Results for crystals that contain cadmium: volume per atom, density and formation energy

We calculated the volume per atom, density and formation energy of 17 crystals that contain cadmium with PBEsol, using GPAW, and collect the results here.

| crystal | structure | volume per atom (Å³) | density (g/cm³) | formation energy (eV/atom) |
|---|---|---|---|---|
| Na2CdGeO4 | Pmm2 | 11.5 | 5.31 | -1.4022 |
| CdCu2SiO4 | Pmn2_1 | 11.8 | 5.85 | -1.3467 |
| Nb2Cd2O7 | Fd-3m | 12.6 | 6.27 | -2.1644 |
| Zn2CdGeSn2O8 | C2/m | 12.7 | 6.35 | -1.3780 |
| MgCd3O4 | P-43m | 14.9 | 5.92 | -1.4021 |
| Mg3Cd | Cu3Au type | 21.2 | 3.62 | -0.0677 |
| Cd4S3O | P-43m | 22.2 | 5.26 | -0.6912 |
| MgZn2CdSe2S2 | Cm | 23.0 | 4.43 | -0.8377 |
| LaCd2Ge2 | P-3m1 | 24.1 | 7.03 | -0.3776 |
| CdCl2 | Pnnm | 24.2 | 4.20 | -1.1183 |
| CdGeS2 | I4/mcm | 25.0 | 4.14 | -0.0933 |
| Cd2PbS3 | Cc | 26.9 | 5.43 | -0.5143 |
| Na6ZnCd2 | C2/m | 28.2 | 2.80 | 0.0215 |
| Cd4TeSe2S | Pm | 28.5 | 5.60 | -0.5154 |
| Zn3CdHgTe5 | Cc | 30.2 | 6.32 | -0.3432 |
| MgCd2HgTe4 | Cm | 33.9 | 5.88 | -0.4322 |
| Cd3PbTe4 | Amm2 | 36.7 | 5.96 | -0.2670 |

As a rule, the volume per atom is larger where the formation energy is higher, with some exceptions. The trend does not hold for Mg3Cd and Cd4TeSe2S. With -0.0677 eV/atom against -0.5154 eV/atom, Mg3Cd has the higher formation energy, and still its volume per atom, at 21.2 Å³, is smaller than that of Cd4TeSe2S, at 28.5 Å³. Crystals that contain oxygen, 6 in this table, average -1.3974 eV/atom in formation energy, while the others average -0.4132 eV/atom. Of all the crystals listed, Na6ZnCd2 has the highest formation energy (0.0215 eV/atom) and Nb2Cd2O7 the lowest (-2.1644 eV/atom).